Crystals that contain indium: effective hole mass, effective electron mass and minimum direct gap

I calculated the effective hole mass, effective electron mass and minimum direct gap for 12 crystals that contain indium with PBEsol, using SIESTA, and put the results in the table below. For the geometries, I used structures that had already been relaxed with r2SCAN, a different method. The mean atomic mass column comes straight from the formula, not from the calculations.

\begin{tabular}{lrrrrr}
\hline
crystal & structure & hole mass (mₑ) & electron mass (mₑ) & mean atomic mass (u) & minimum direct gap (eV) \\
\hline
AlIn3N4 & Pm & 0.2 & 0.1 & 53.4 & 0.442 \\
AlInAs2 & P-4m2 & 0.1 & 0.1 & 72.9 & 0.789 \\
AlIn3B2N6 & Cm & 0.4 & 0.2 & 39.8 & 0.800 \\
AlIn4P5 & R3m & 0.2 & 0.1 & 64.1 & 1.011 \\
Y2ScInN4 & Cm & 0.5 & 0.4 & 49.2 & 1.252 \\
In2HgS4 & I-4 & 0.4 & 0.2 & 79.8 & 1.260 \\
Sc2GaIn2N5 & R3m & 0.4 & 0.3 & 45.9 & 1.357 \\
Sc4InN5 & I4/m & 0.4 & 0.5 & 36.5 & 1.416 \\
Sc2InN3 & P-3m1 & 0.4 & 0.5 & 41.1 & 1.433 \\
MgZnGa2In2O8 & Pm & 1.9 & 0.2 & 41.9 & 1.706 \\
Sc2AlIn3N6 & C2/m & 0.5 & 0.2 & 45.4 & 1.985 \\
ScInO3 & R3m & 0.7 & 0.3 & 41.6 & 2.128 \\
\hline
\end{tabular}

Broadly, the crystals with a larger effective hole mass are the ones with a larger minimum direct gap, though there are exceptions. One exception is Y2ScInN4 compared with Sc2InN3: the effective hole mass of Y2ScInN4 is larger (0.5 mₑ against 0.4 mₑ), but its minimum direct gap is smaller, at 1.252 eV against 1.433 eV. The mean minimum direct gap is 1.595 eV among the 6 crystals that contain scandium and 1.001 eV among the remaining ones.